For 10 nitrogen vacancies, the maximum gap near the Fermi level and maximum shift of a host atom were calculated with PBE, using GPAW 26.7.0, and are collected in the following table.

<table>
<tr><th>crystal</th><th>crystal structure</th><th>defect</th><th>max. gap near the Fermi level (eV)</th><th>max. shift of a host atom (Å)</th></tr>
<tr><td>Ge2N2O</td><td>Cmc2_1</td><td>N vacancy, cell of 29 atoms</td><td>1.24</td><td>0.270</td></tr>
<tr><td>Ge3N4</td><td>I-43d</td><td>N vacancy, cell of 27 atoms</td><td>0.83</td><td>0.137</td></tr>
<tr><td>SiGe4SnN8</td><td>C2/m</td><td>N vacancy (next to 3 Ge and 1 Sn), cell of 27 atoms</td><td>0.44</td><td>0.341</td></tr>
<tr><td>AlB5N6</td><td>P31m</td><td>N vacancy (site 1 of 3), cell of 35 atoms</td><td>2.20</td><td>0.390</td></tr>
<tr><td>ScAlInN3</td><td>P3m1</td><td>N vacancy (next to 3 In and 3 Sc), cell of 23 atoms</td><td>1.18</td><td>0.068</td></tr>
<tr><td>Si3Ge3N8</td><td>Pm</td><td>N vacancy (site 4 of 8), cell of 27 atoms</td><td>1.69</td><td>0.034</td></tr>
<tr><td>Si4GeSnN8</td><td>Pm</td><td>N vacancy (site 6 of 8), cell of 27 atoms</td><td>1.19</td><td>0.172</td></tr>
<tr><td>Si5GeN8</td><td>Pm</td><td>N vacancy (site 2 of 8), cell of 27 atoms</td><td>1.40</td><td>0.199</td></tr>
<tr><td>Si2GeN4</td><td>Cc</td><td>N vacancy (site 1 of 4), cell of 27 atoms</td><td>1.01</td><td>0.349</td></tr>
<tr><td>SiGe5N8</td><td>Pm</td><td>N vacancy (site 1 of 8), cell of 27 atoms</td><td>0.95</td><td>0.332</td></tr>
</table>

The maximum shift of a host atom is largest for the N vacancy in AlB5N6 (0.390 Å) and smallest for the N vacancy in Si3Ge3N8 (0.034 Å). Within this table, the maximum shift of a host atom gives no clear indication of the maximum gap near the Fermi level.